The table collects the calculated mean nearest-neighbour distance, Fermi velocity and density of states near the Fermi level of 19 crystals of space group R-3m, obtained with optB88-vdW as implemented in VASP.

| crystal | mean nearest-neighbour distance (Å) | mean Fermi velocity (×10⁵ m/s) | DOS within 0.2 eV of the Fermi level (states/eV per atom) |
|---|---|---|---|
| Ni2H | 1.83 | 2.1 | 1.15 |
| CoPtO2 | 1.94 | 5.2 | 0.22 |
| FeCo | 2.50 | 2.8 | 1.20 |
| GaIr | 2.64 | 5.9 | 0.66 |
| HfTaC2 | 2.27 | 7.2 | 0.29 |
| Hf2PC | 2.42 | 6.8 | 0.30 |
| ScGaAs2 | 2.73 | 4.7 | 0.47 |
| ScGaSb2 | 2.95 | 5.6 | 0.66 |
| AlNi | 2.50 | 6.6 | 0.39 |
| Zn2N | 2.14 | 6.6 | 0.29 |
| TaVC2 | 2.15 | 4.6 | 0.43 |
| HfAlC2 | 2.23 | 4.5 | 0.54 |
| ScGaP2 | 2.62 | 4.7 | 0.31 |
| Hf2CN | 2.29 | 8.9 | 0.23 |
| NiRu | 2.59 | 3.6 | 1.36 |
| Hf2CO | 2.27 | 6.9 | 0.27 |
| CoNiO2 | 1.84 | 2.4 | 0.41 |
| Hf2BC | 2.35 | 5.8 | 0.40 |
| Ca2N | 2.42 | 4.5 | 0.31 |

The highest Fermi velocity in the table is found for Hf2CN (8.9 ×10⁵ m/s), and the lowest Fermi velocity for Ni2H (2.1 ×10⁵ m/s). In most cases, the density of states near the Fermi level is lower where the Fermi velocity is higher. The tendency does not hold for GaIr and Ca2N. With a Fermi velocity of 5.9 ×10⁵ m/s, GaIr exceeds Ca2N (4.5 ×10⁵ m/s), but its density of states near the Fermi level, 0.66 states/eV per atom, is higher than that of Ca2N, 0.31 states/eV per atom. When the table is divided into the 6 crystals that contain hafnium and the others, mean Fermi velocities of 6.7 ×10⁵ m/s and 4.6 ×10⁵ m/s are found, respectively.